Table of ionisation energy and mean nearest-neighbour distance for films with (100) faces that contain phosphorus

Each row holds one of 7 films with (100) faces that contain phosphorus. The columns give the ionisation energy and mean nearest-neighbour distance, calculated with PBEsol in VASP.

```
crystal           crystal structure   film  ionisation energy (eV)  mean nearest-neighbour distance (Å)
AlPO4(100)                      I-4  5.1 Å                     8.4                                 1.58
NbPO5(100)                   P4/nmm  9.7 Å                     7.6                                 1.61
AlGa4As4P(100)                I-4m2  4.0 Å                     5.3                                 2.37
Al2Ga2P3Cl3(100)                 C2  5.1 Å                     5.3                                 2.35
Ga3AsP2(100)                  I-4m2  7.8 Å                     5.2                                 2.35
Al2GaP2N(100)                  Imm2  5.4 Å                     5.1                                 2.12
In3As2P(100)                   Imm2  6.4 Å                     5.0                                 2.57
```

The highest ionisation energy in the table belongs to AlPO4(100), at 8.4 eV. The lowest belongs to In3As2P(100), at 5.0 eV. As a rule, a larger mean nearest-neighbour distance comes with a lower ionisation energy. The trend is clear but not strict. AlGa4As4P(100) and Al2GaP2N(100) go against this tendency. AlGa4As4P(100) has the larger mean nearest-neighbour distance of the two (2.37 Å against 2.12 Å). Yet its ionisation energy is higher (5.3 eV against 5.1 eV). A mean ionisation energy of 5.2 eV holds for the 4 crystals that contain gallium. The remaining crystals give a mean of 7.0 eV.